Volume per atom and formation energy for a set of crystals that contain terbium

The table below lists the volume per atom and formation energy of 16 crystals that contain terbium, as calculated with PBE in VASP 6.6.1. Unlike the other quantities, the mean atomic mass is not calculated but derived from the chemical formula.

```
crystal	structure	mean atomic mass (u)	volume per atom (Å³)	formation energy (eV/atom)
Tb3MnB7	Cmcm	55.22	11.6	-0.58
Tb5Fe19B6	P6/mmm	64.02	12.6	-0.25
TbGaNi5	Pnma	74.59	13.5	-0.39
TbNiCu5	Pnma	76.48	14.3	-0.16
TbFe5Sn	Pnma	79.55	15.2	-0.10
TbCo3As	P4/nmm	82.13	15.2	-0.35
Tb3Co4P4	Pmmm	76.04	15.5	-1.05
CaTb2Mg2Mn13	R-3m	62.26	15.6	0.18
Tb2Mn3Ge5	Ibam	84.58	17.1	-0.43
TbCrSi3	Cmmm	59.04	17.4	-0.29
TbNiGe3	Cmmm	87.10	18.3	-0.58
Tb2Zn8Fe	P4/mmm	81.52	18.7	-0.12
Tb3CdFe2	Fd-3m	116.81	22.5	0.05
Tb2Ni3Sn9	Cmcm	111.59	22.6	-0.19
Tb11In9Ni4	Cmmm	125.68	24.0	-0.53
Tb4MgCo	F-43m	119.83	26.1	-0.14
```

Of the crystals listed, Tb4MgCo has the largest volume per atom, at 26.1 Å³, and Tb3MnB7 the smallest volume per atom, at 11.6 Å³. As a rule, though with some exceptions, the crystals with a higher mean atomic mass are also those with a larger volume per atom. TbNiCu5 departs from this tendency. Its mean atomic mass is higher than that of TbCrSi3 (76.48 u against 59.04 u), yet its volume per atom is smaller (14.3 Å³ against 17.4 Å³). Another such case is that of TbFe5Sn and CaTb2Mg2Mn13. The mean atomic mass of TbFe5Sn, 79.55 u, is higher than that of CaTb2Mg2Mn13, 62.26 u, whereas the volume per atom of TbFe5Sn (15.2 Å³) is smaller than that of CaTb2Mg2Mn13 (15.6 Å³).